**Band gap and effective electron mass in crystals that contain strontium, calculated values**

Each row gives one of 9 crystals that contain strontium, with the band gap and effective electron mass calculated with rSCAN in Quantum ESPRESSO 7.5. The crystal structures were relaxed with r2SCAN beforehand.

\begin{tabular}{lrr}
\hline
crystal & band gap (eV) & electron mass (mₑ) \\
\hline
BaSrHf2O6 (Cmcm) & 4.1 & 0.5 \\
BaSrZr2O6 (Cmcm) & 4.0 & 0.6 \\
SrO (rock salt) & 3.8 & 0.5 \\
BaSrO4 (P4/mmm) & 3.0 & 0.6 \\
SrTiO3 (Imma) & 2.4 & 0.6 \\
BaSrTi2O6 (I4mm) & 2.3 & 0.6 \\
BaSrHfTiO6 (P4/mmm) & 2.3 & 0.7 \\
SrAu2O4 (I4\_1/a) & 1.9 & 2.1 \\
SrS2 (I4/mmm) & 1.8 & 1.0 \\
\hline
\end{tabular}

- In most cases, a crystal with a larger band gap has a smaller effective electron mass.
- Compared with SrO, BaSrZr2O6 has the larger band gap (4.0 eV against 3.8 eV) and still the larger effective electron mass (0.6 mₑ against 0.5 mₑ).
- The band gap ranges from 1.8 eV for SrS2 to 4.1 eV for BaSrHf2O6.

Calculations of this kind do not show whether all of these crystals can be made, and some exist only on paper.